# Crystals of space group Imm2 that contain tin: bulk modulus, transverse speed of sound, estimated Vickers hardness and mean nearest-neighbour distance

Here we compare 16 crystals of space group Imm2 that contain tin by their bulk modulus, transverse speed of sound, estimated Vickers hardness and mean nearest-neighbour distance. Every value comes from a PET-OMat-S calculation in UPET.

| crystal | bulk modulus (GPa) | transverse speed of sound (km/s) | estimated Vickers hardness (GPa) | mean nearest-neighbour distance (Å) |
|---|---|---|---|---|
| Si3GeSn2 | 57.68 | 2.60 | 4.35 | 2.52 |
| SiGeSn2 | 49.49 | 2.55 | 4.75 | 2.54 |
| Ge7Sn3 | 48.40 | 2.50 | 4.93 | 2.56 |
| Si4GeSn5 | 50.29 | 2.71 | 5.08 | 2.57 |
| SiGe7Sn2 | 51.93 | 2.67 | 5.33 | 2.52 |
| Si7Ge3Sn4 | 59.87 | 2.96 | 5.53 | 2.49 |
| SiGe4Sn | 54.04 | 2.78 | 5.59 | 2.51 |
| Si2Ge3Sn | 60.37 | 3.02 | 6.17 | 2.48 |
| Si2Ge7Sn | 57.83 | 2.97 | 6.24 | 2.47 |
| Ge2Sn5C3 | 75.32 | 2.64 | 6.46 | 2.31 |
| Si4GeSn | 69.90 | 3.52 | 6.76 | 2.44 |
| GeSn3C2 | 81.44 | 2.74 | 7.06 | 2.29 |
| Si5Sn | 75.49 | 3.92 | 7.36 | 2.40 |
| Si9Sn | 78.98 | 4.31 | 7.99 | 2.38 |
| GeSn5C4 | 92.58 | 3.09 | 9.24 | 2.26 |
| Si2Ge3SnN8 | 221.09 | 5.20 | 24.10 | 1.93 |

- Crystals with a higher transverse speed of sound mostly have a higher estimated Vickers hardness as well.
- Compare Si7Ge3Sn4 with Ge2Sn5C3. The transverse speed of sound is higher for Si7Ge3Sn4, 2.96 km/s against 2.64 km/s, and still the estimated Vickers hardness of Si7Ge3Sn4 is lower: 5.53 GPa against 6.46 GPa.
- Si2Ge3Sn and GeSn3C2 break the pattern too. Si2Ge3Sn has the higher transverse speed of sound, 3.02 km/s against 2.74 km/s, yet its estimated Vickers hardness of 6.17 GPa is lower than the 7.06 GPa of GeSn3C2.
- The highest transverse speed of sound belongs to Si2Ge3SnN8 (5.20 km/s) and the lowest to Ge7Sn3 (2.50 km/s).